**Survey of crystals of space group R3m: bulk modulus and elastic constant C44**

This table gives calculated bulk modulus and elastic constant C44 for 11 crystals of space group R3m. The method is SevenNet-l3i5, and the program is SevenNet.

```
crystal     bulk modulus (GPa)  C44 (GPa)
GeSiC2                  201.76        105
SiPbC2                  115.07         63
Hf7NbC4                 137.18         48
ScInCdO4                131.56         30
Zn7SeS6                  68.34         25
Ga3In4As7                51.22         22
Ge4SeS7                  45.25         21
GaIn4As4P                51.20         21
Al2TeC                   66.37         13
Cd5Te2Se2S               39.48         11
ZrSnSe3                  47.17          7
```

As a rule, though not without exceptions, a higher bulk modulus goes with a higher elastic constant C44 in this table. The tendency does not hold for Al2TeC and Ge4SeS7. The bulk modulus of Al2TeC is higher (66.37 GPa against 45.25 GPa), but its elastic constant C44 is lower (13 GPa against 21 GPa). Among the 4 crystals that contain carbon, the mean bulk modulus is 130.09 GPa. The other crystals give a mean of 62.03 GPa. Some of the crystals listed exist only on paper. The calculations do not tell which of them can be made.